We start from 13 crystals with the bcc structure. For each of them the table gives the lattice parameter a and bulk modulus, calculated at the PET-OMAD-S level with UPET 0.3.1.

| crystal | a (Å) | bulk modulus (GPa) |
|---|---|---|
| Sr | 4.6742 | 11.62 |
| Ca | 4.3107 | 17.46 |
| Na | 4.1695 | 8.01 |
| Bi | 3.9098 | 58.09 |
| Tl | 3.8480 | 33.96 |
| Sb | 3.7296 | 68.48 |
| Li | 3.4333 | 13.26 |
| Ta | 3.2814 | 177.34 |
| Nb | 3.2736 | 147.42 |
| W | 3.1552 | 294.72 |
| Mo | 3.1300 | 258.54 |
| Cr | 2.8106 | 246.79 |
| Be | 2.4970 | 116.38 |

The bulk modulus is highest for W, at 294.72 GPa, and lowest for Na, at 8.01 GPa. Crystals with a larger lattice parameter a mostly have a lower bulk modulus, although this is a tendency rather than a strict rule. Bi and Li go against this. The lattice parameter a is larger for Bi (3.9098 Å) than for Li (3.4333 Å), whereas the bulk modulus of Bi, 58.09 GPa, is higher than that of Li, 13.26 GPa.